Here 8 crystals of three elements are set side by side by their density, volume per atom and density of states near the Fermi level. Every value was computed with PBE using VASP.

| crystal | structure | density (g/cm³) | volume per atom (Å³) | DOS within 0.2 eV of the Fermi level (states/eV per atom) |
|---|---|---|---|---|
| LaB2C2 | P4/mbm | 5.27 | 11.6 | 0.196 |
| PdIrSi2 | P2_1/m | 9.91 | 14.9 | 0.242 |
| ScNbSi2 | Pmc2_1 | 4.91 | 16.4 | 0.266 |
| Ta3WSi4 | Pmm2 | 11.01 | 15.8 | 0.451 |
| Hf3MoN4 | P-6m2 | 12.67 | 11.3 | 0.531 |
| MnWF6 | R-3 | 4.44 | 16.5 | 0.825 |
| Ti4AsC | I-4m2 | 4.59 | 16.8 | 0.944 |
| NiCuRu | I4mm | 10.01 | 12.3 | 1.275 |

Of all the crystals listed, Ti4AsC has the largest volume per atom, namely 16.8 Å³, and Hf3MoN4 the smallest, namely 11.3 Å³. Broadly speaking, a larger volume per atom goes hand in hand with a lower density in this table. Ta3WSi4 and LaB2C2 go against the tendency: Ta3WSi4 has the larger volume per atom of the two (15.8 Å³ against 11.6 Å³), while its density is higher (11.01 g/cm³ against 5.27 g/cm³). At first sight it seems odd that Ta3WSi4 is the denser of the two, since its atoms take up more room than those of LaB2C2. The explanation lies in their mass: the atoms of Ta3WSi4 weigh 104.9 u on average, against 36.9 u for LaB2C2, and that is enough to outweigh the larger volume per atom.